The table lists 10 crystals of space group Pmma with their formation energy and maximum zone-centre phonon frequency without LO shift. All values were calculated with MACE-MPA-0 in MACE 0.3.16.

\begin{tabular}{lrr}
\hline
crystal & formation energy (eV/atom) & max. phonon at Γ, no LO shift (cm⁻¹) \\
\hline
LuHfNO2 & -2.5253 & 989 \\
AlMoN2 & -0.5927 & 616 \\
HfNi2Si & -0.5658 & 560 \\
InCu3O2 & -0.4888 & 576 \\
TiNbRu2 & -0.4757 & 274 \\
HfTa3Si4 & -0.2829 & 385 \\
Co3PdSiGe & -0.2446 & 395 \\
InAu3O2 & -0.1983 & 480 \\
NiMo & -0.0212 & 201 \\
CoMo & 0.0456 & 208 \\
\hline
\end{tabular}

The formation energy ranges from -2.5253 eV/atom for LuHfNO2 to 0.0456 eV/atom for CoMo. As a rule, a higher formation energy comes with a lower maximum zone-centre phonon frequency without LO shift. The trend is clear but not strict. InAu3O2 and TiNbRu2 go against this tendency. InAu3O2 has the higher formation energy of the two (-0.1983 eV/atom against -0.4757 eV/atom). Yet its maximum zone-centre phonon frequency without LO shift is higher (480 cm⁻¹ against 274 cm⁻¹). The mean formation energy is -1.1247 eV/atom for the 3 crystals that contain hafnium. It is -0.2822 eV/atom for the remaining crystals.